The table below lists the degree of spin polarisation near the Fermi level and density of states near the Fermi level of 8 crystals that contain cobalt. All values were calculated with PBEsol using Quantum ESPRESSO 7.5. The crystal structures were relaxed beforehand with LDA, a different method from the one used for these values.

```
crystal,structure,degree of spin polarisation (%),DOS within 0.2 eV of the Fermi level (states/eV per atom)
FeCoC2O6,R-3,100.00,0.836
CoNiC2O6,R-3,98.99,0.424
Fe2CoNiB4,Pm,60.81,0.516
TiIn2CoO6,P-6m2,57.97,0.309
MnCoAgSn,F-43m,38.67,0.788
TiFeCoRe,P4mm,26.36,1.256
Fe2CoNi,P4/mmm,6.23,1.173
Fe3Co3Si2,R3m,4.38,0.461
```

If we compare the degree of spin polarisation near the Fermi level with the density of states near the Fermi level, no clear pattern appears in this set of crystals.